# Point defects in crystals that contain phosphorus compared by substitution energy and maximum atomic spin moment

We calculated the substitution energy and maximum atomic spin moment of 9 point defects in crystals that contain phosphorus. The method was PBEsol, and the runs were done in the unnamed code.

\begin{tabular}{lrrrr}
\hline
crystal & crystal structure & defect & substitution energy (eV) & max. spin moment of an atom (μB) \\
\hline
MnNiP & P-62m & C-doped, cell of 27 atoms & 2.9 & 2.18 \\
ZrP2S6 & P4\_2/m & Pb-doped, cell of 36 atoms & 2.6 & 0.32 \\
GaP & zinc blende & V-doped, cell of 54 atoms & 1.2 & 1.58 \\
CuPN2 & I-42d & Fe-doped, cell of 32 atoms & 1.1 & 2.43 \\
CdSiP2 & I-42d & V-doped, cell of 40 atoms & 1.0 & 2.09 \\
BaMn2P2 & I4/mmm & As-doped, cell of 25 atoms & 0.7 & 1.40 \\
Cu2AgPS4 & I-42m & Mn-doped, cell of 32 atoms & 0.6 & 3.32 \\
CdGeP2 & I-42d & Ti-doped, cell of 32 atoms & 0.0 & 1.04 \\
MnIrB2P2 & P1 & S-doped, cell of 36 atoms & -0.8 & 2.07 \\
\hline
\end{tabular}

In the table, C-doped MnNiP has the highest substitution energy. That value is 2.9 eV. At the other end sits S-doped MnIrB2P2, with -0.8 eV. For these crystals, the maximum atomic spin moment and the substitution energy show no clear link. The maximum atomic spin moment of V-doped CdSiP2 is 2.09 μB. That of S-doped MnIrB2P2 is 2.07 μB, nearly the same. But their substitution energy values, 1.0 eV and -0.8 eV, are clearly apart. The defects here are neutral. Their energies are for atoms exchanged with the pure elements.